**Calculated minimum direct gaps of crystals of space group R3m**

For 6 crystals of space group R3m, the minimum direct gaps were calculated with TASK in VASP. The values are collected in the following table. The structures were taken from an earlier relaxation with r2SCAN. The mean atomic mass requires no calculation, since it is determined by the formula alone.

```
crystal     minimum direct gap (eV)  mean atomic mass (u)
Ga5SbAs3P                       0.6                    73
InAlSb2                         1.3                    96
AlIn3As2P2                      1.6                    73
B5SbAs3P                        1.9                    43
Al5SbAs3P                       2.0                    51
B5SbAs4                         2.1                    48
```

Among these crystals, B5SbAs4 has the largest minimum direct gap, at 2.1 eV, and Ga5SbAs3P the smallest, at 0.6 eV. Crystals with a larger minimum direct gap tend to have a lower mean atomic mass. The comparison of InAlSb2 with Ga5SbAs3P departs from the trend: the minimum direct gap is 1.3 eV for InAlSb2 and 0.6 eV for Ga5SbAs3P, but the mean atomic mass is 96 u and 73 u, so InAlSb2 has the higher value. Calculations of this kind do not show whether all of these crystals can be made, and some of them exist only on paper.